# Computed density of states near the Fermi level and volume per atom of crystals of space group P-3m1

This table lists density of states near the Fermi level and volume per atom for 15 crystals of space group P-3m1. All values were calculated with r2SCAN in the unnamed code.

\begin{tabular}{lrr}
\hline
crystal & DOS within 0.2 eV of the Fermi level (states/eV per atom) & volume per atom (Å³) \\
\hline
Hg2SnS3 & 0.21 & 21.888 \\
Co2NiSi6 & 0.21 & 12.600 \\
Co2PdSi6 & 0.23 & 13.525 \\
Co2PtSi6 & 0.24 & 13.555 \\
CaGe2Sn2 & 0.27 & 26.302 \\
InAg & 0.32 & 21.213 \\
Hf2TiN3 & 0.33 & 10.944 \\
InCu & 0.34 & 18.790 \\
ZrTi2N3 & 0.36 & 10.343 \\
CuAg3Sn4 & 0.37 & 21.956 \\
InAu & 0.37 & 23.560 \\
AgSn3 & 0.47 & 24.710 \\
GaIn2Sb3 & 0.57 & 26.647 \\
Al2W4CN & 0.69 & 12.909 \\
Ti3AsO2 & 0.79 & 11.927 \\
\hline
\end{tabular}

Knowing the density of states near the Fermi level of a crystal here says little about its volume per atom. The mean density of states near the Fermi level is 0.23 states/eV per atom for the 3 crystals that contain silicon. For the remaining crystals it is 0.42 states/eV per atom.